For this report I calculated the maximum gap near the Fermi level and change in volume per atom of 8 point defects in crystals that contain titanium with PBEsol, using VASP, and the results are collected in the table.

| crystal | crystal structure | defect | max. gap near the Fermi level (eV) | change in volume (%) |
|---|---|---|---|---|
| TiSiO4 | F-43m | 25% F | 3.9 | 7.67 |
| BaSrTi2O6 | Cm | Sc-doped, cell of 30 atoms | 2.1 | 2.18 |
| HfTi3O8 | P2/m | 12.5% Cl | 2.0 | 9.06 |
| ZrTiPb2O6 | I4mm | 16.7% N | 1.6 | 1.57 |
| TiSiGe2N4O2 | P1 | 8.33% C | 1.5 | 1.05 |
| HfTiO4 | Pmc2_1 | 6.25% N | 1.4 | 1.53 |
| SrTiO3 | cubic perovskite | 12.5% V | 1.4 | −0.74 |
| TiCdAsP | R3m | 25% O | 0.4 | −6.54 |

The change in volume per atom ranges from −6.54 % for TiCdAsP with 25% O to 9.06 % for HfTi3O8 with 12.5% Cl. In general I found that a larger maximum gap near the Fermi level goes together with a larger change in volume per atom, but not in every case. For TiSiO4 with 25% F and HfTi3O8 with 12.5% Cl, the relation is reversed. The maximum gap near the Fermi level of TiSiO4 with 25% F is larger (3.9 eV against 2.0 eV), but its change in volume per atom is smaller (7.67 % against 9.06 %).